The table below lists the formation energy, shear modulus and longitudinal speed of sound of 11 crystals of space group P-43m, all calculated with MACE-MPA-0 in MACE.

\begin{tabular}{lrrr}
\hline
crystal & formation energy (eV/atom) & shear modulus (GPa) & longitudinal speed of sound (km/s) \\
\hline
ZrTi3Pd4Sn4 & -0.6009 & 38.8 & 4.554 \\
SiSn3C4 & 0.4981 & 65.2 & 6.389 \\
Zr4H7O & -0.9439 & 48.1 & 6.216 \\
K4SeS4 & -0.6760 & 7.2 & 3.556 \\
Si7C & 0.1695 & 39.2 & 7.312 \\
In4SbP3 & -0.1664 & 23.2 & 4.300 \\
Ta4Fe4Bi3Sb & 0.1641 & 48.2 & 4.379 \\
Li4Mg4As3P & -0.7446 & 34.8 & 6.175 \\
Ga3AlAs4 & -0.3866 & 33.6 & 4.912 \\
Mg4TeSe3 & -1.1579 & 17.4 & 4.544 \\
Na3Li5Se4 & -1.1494 & 14.5 & 4.242 \\
\hline
\end{tabular}

The highest shear modulus in the table belongs to SiSn3C4 (65.2 GPa). The lowest belongs to K4SeS4 (7.2 GPa). There is a general tendency for the longitudinal speed of sound to be higher when the shear modulus is higher, but it is a tendency, not a strict rule.

For Ta4Fe4Bi3Sb and Li4Mg4As3P, the shear modulus is 48.2 GPa and 34.8 GPa, and the longitudinal speed of sound is 4.379 km/s and 6.175 km/s. Here the crystal with the higher shear modulus has the lower longitudinal speed of sound, against the tendency. Compare Zr4H7O and Ta4Fe4Bi3Sb. Their shear modulus is almost equal, 48.1 GPa and 48.2 GPa, while the longitudinal speed of sound is 6.216 km/s for Zr4H7O and 4.379 km/s for Ta4Fe4Bi3Sb.